Below are 9 films that contain arsenic. We calculated their surface energy, ionisation energy and mean nearest-neighbour distance with PBE+D3(BJ), using CP2K.

```
crystal,crystal structure,film,surface energy (J/m²),ionisation energy (eV),mean nearest-neighbour distance (Å)
Al2GaAs2P(010),Imm2,6.0 Å,1.05,5.3,2.405
Al2AsP(11-20),R3m,7.9 Å,1.05,5.5,2.367
AlAs(110),zinc blende,8.1 Å,0.97,5.2,2.446
In5SbAs2P2(100),Imm2,6.6 Å,0.69,4.9,2.621
InAs(110),zinc blende,12.9 Å,0.65,4.8,2.645
AlGa2In3As3P3(10-10),P31m,18.5 Å,0.56,4.6,2.459
AlGaBiAs(11-20),R3m,10.8 Å,0.56,4.4,2.541
CdSiAs2(11-20),R3m,4.1 Å,0.39,5.3,2.385
CaCdAsBr(11-20),P-6m2,4.8 Å,0.21,4.8,2.736
```

As a rule, a higher ionisation energy comes with a smaller mean nearest-neighbour distance. There may be exceptions. Take CaCdAsBr(11-20) and AlGaBiAs(11-20). The ionisation energy of CaCdAsBr(11-20) is higher (4.8 eV vs. 4.4 eV), but its mean nearest-neighbour distance is larger (2.736 Å vs. 2.541 Å). This goes against the trend. There is a further exception. In5SbAs2P2(100) has a higher ionisation energy than AlGa2In3As3P3(10-10), 4.9 eV against 4.6 eV. Its mean nearest-neighbour distance, however, is larger. The values are 2.621 Å for In5SbAs2P2(100) and 2.459 Å for AlGa2In3As3P3(10-10).